# Table: Young's modulus and density of crystals of space group I-4m2 that contain nitrogen

The table below lists 8 crystals of space group I-4m2 that contain nitrogen with their Young's modulus and density. All values were calculated with PET-OMat-S in UPET 0.3.1.

```json
[
  {"crystal": "Sc2Al4GaBN8", "Young's modulus (GPa)": 188.5, "density (g/cm³)": 3.6},
  {"crystal": "B3PN2", "Young's modulus (GPa)": 487.9, "density (g/cm³)": 3.3},
  {"crystal": "GaB2PN2", "Young's modulus (GPa)": 360.0, "density (g/cm³)": 4.3},
  {"crystal": "AlGa2As2N", "Young's modulus (GPa)": 116.8, "density (g/cm³)": 4.8},
  {"crystal": "Ga3As2N", "Young's modulus (GPa)": 120.2, "density (g/cm³)": 5.4},
  {"crystal": "In3As2N", "Young's modulus (GPa)": 74.0, "density (g/cm³)": 5.8},
  {"crystal": "AlGa2PN2", "Young's modulus (GPa)": 177.7, "density (g/cm³)": 4.5},
  {"crystal": "Al3As2N", "Young's modulus (GPa)": 136.9, "density (g/cm³)": 3.7}
]
```

On the whole, a higher Young's modulus tends to come with a lower density. This does not hold for GaB2PN2 and Sc2Al4GaBN8. The Young's modulus of GaB2PN2 is higher (360.0 GPa against 188.5 GPa), but its density of 4.3 g/cm³ is higher than the 3.6 g/cm³ of Sc2Al4GaBN8. Along Al3As2N 3.7 g/cm³, Ga3As2N 5.4 g/cm³, In3As2N 5.8 g/cm³, where one element is replaced by the next one down its group, the density goes up at each step.